Below you'll find 16 point defects in crystals that contain ruthenium with their defect formation energy and maximum atomic spin moment. These are calculated values. The method was PBEsol, run in VASP.

```
crystal	crystal structure	defect	defect formation energy (eV)	max. spin moment of an atom (μB)
Pd3Ru	P6_3/mmc	Pd-on-Ru antisite, cell of 24 atoms	-1.260	1.1
Y2CoRu3	R-3m	Ru-on-Co antisite, cell of 24 atoms	0.017	0.8
FeRu2Sn	Heusler	Ru vacancy, cell of 31 atoms	0.479	3.0
Co3Ru2Si5	P4/mmm	Si vacancy (site 1 of 3), cell of 39 atoms	0.934	0.0
CoRu2Sn	Heusler	Ru-on-Sn antisite, cell of 32 atoms	1.118	1.6
Co3RuSi4	R3	Co vacancy, cell of 31 atoms	1.344	0.2
Al4CoRu	R-3m	Co-on-Al antisite (10-fold site), cell of 24 atoms	1.364	1.2
Al4CoNiRu2	R-3m	Co-on-Al antisite (8-fold site), cell of 32 atoms	2.176	1.7
Fe7Ru	Im-3m	Fe vacancy (next to 8 Fe), cell of 31 atoms	2.576	2.4
SrRuTeO6	P312	Te interstitial, cell of 28 atoms	3.387	1.2
TiRuTe	half-Heusler	Ru-on-Te antisite, cell of 24 atoms	4.063	0.8
Al6CoNiRu4	Cmmm	Al vacancy (8-fold site), cell of 35 atoms	4.288	0.8
Sr2NbRuO6	I4/m	Sr vacancy, cell of 29 atoms	4.937	1.2
Sr2ZrRuO6	I4/m	O vacancy (6-fold site), cell of 29 atoms	4.961	1.7
RuP4	P-1	Ru-on-P antisite (site 1 of 6), cell of 30 atoms	5.136	0.5
RuSe2	Pa-3	Ru-on-Se antisite, cell of 24 atoms	5.217	1.0
```

The maximum atomic spin moment ranges from 0.0 μB for the Si vacancy in Co3Ru2Si5 to 3.0 μB for the Ru vacancy in FeRu2Sn. Sorting by defect formation energy doesn't bring the maximum atomic spin moment into any clear order. The defect energies refer to exchange of atoms with the pure elements. The defects themselves are neutral.